Crystals that contain tantalum compared by mean nearest-neighbour distance and density

Here we turn to 9 crystals that contain tantalum. Their mean nearest-neighbour distance and density, as calculated with MACE-MPA-0 in MACE 0.3.16, are listed in the table that follows. The mean atomic mass in the table is not a result of the calculations but follows directly from the formula.

```
crystal             mean nearest-neighbour distance (Å)  mean atomic mass (u)  density (g/cm³)
Li2TaNbO6 (Amm2)                                  1.924                 38.37            4.337
LaTa2AlO8 (P2)                                    1.954                 54.65            7.290
LaY3Ta2Nb2O16 (C2)                                1.985                 50.39            6.387
TiTaN2 (Pmm2)                                     2.184                 64.21           10.315
Ba2TaBiO6 (C2/m)                                  2.198                 76.06            7.740
Hf2TiTaSi4 (Pmm2)                                 2.649                 87.27            8.769
TiTa2Al9 (Fmmm)                                   2.667                 54.38            5.879
TaRuGe2 (Heusler)                                 2.724                106.82           11.398
Ta2AuPd (Pmmm)                                    2.799                166.32           16.358
```

The table suggests that the density generally follows the mean atomic mass: crystals whose mean atomic mass is higher mostly have a density that is higher too. Looking closely, Ba2TaBiO6 and TiTaN2 do not fit the pattern. The mean atomic mass is 76.06 u for Ba2TaBiO6 and 64.21 u for TiTaN2, while the density is 7.740 g/cm³ for Ba2TaBiO6 and 10.315 g/cm³ for TiTaN2, so the density of Ba2TaBiO6 is lower.

The atoms of Ba2TaBiO6 occupy more room than those of TiTaN2, at 16.3 Å³ per atom against 10.3 Å³. Because density equals mean atomic mass divided by volume per atom, this is why Ba2TaBiO6 is less dense even though its atoms are heavier. The 4 crystals that contain oxygen have a mean density of 6.438 g/cm³, while the remaining ones average 10.544 g/cm³.